Calculated volume per atom and minimum direct gap of crystals that contain tin

The table lists the volume per atom and minimum direct gap of 14 crystals that contain tin, calculated with r2SCAN+D3(BJ)-ATM in the unnamed code. Mean atomic masses are derived from the formulas, not from the calculations.

```
crystal        structure  mean atomic mass (u)  volume per atom (Å³)  minimum direct gap (eV)
Si3SnO8             Immm                  27.6                  8.81                      4.6
SnH9C3I           P2_1/m                  20.8                 13.68                      4.5
Ba2TiSnO6           Amm2                  53.7                 13.52                      3.3
SnH20Se2C8Cl4     P2_1/c                  15.3                 11.79                      3.1
Mg3CdSiSnO8          R3m                  32.9                 10.98                      2.7
Ba3Ti2SnO9        P4/mmm                  51.4                 13.12                      2.4
Sn2O3               C2/m                  57.1                 15.93                      2.3
SnO2                Pbcn                  50.2                 11.80                      2.1
Zn3CdSiSnO8          R3m                  41.7                 11.13                      1.8
SnSe2          CdI2 type                  92.2                 26.54                      1.5
MgIn2SnO6          P-6m2                  46.9                 12.53                      0.7
ZnAg2SnS4          I-42m                  66.0                 22.62                      0.7
Zr3SnS8             Imm2                  54.1                 22.84                      0.7
Sn3N4              I-43d                  58.9                 14.71                      0.6
```

A higher mean atomic mass mostly goes with a smaller minimum direct gap in these crystals. The trend does not hold for Sn2O3 relative to MgIn2SnO6: mean atomic mass 57.1 u against 46.9 u, minimum direct gap 2.3 eV against 0.7 eV. The crystal with the higher mean atomic mass thus has the larger minimum direct gap. Ba2TiSnO6 and Zn3CdSiSnO8 also depart from the tendency. Ba2TiSnO6 has the higher mean atomic mass (53.7 u against 41.7 u), but its minimum direct gap, 3.3 eV, is larger than that of Zn3CdSiSnO8, 1.8 eV.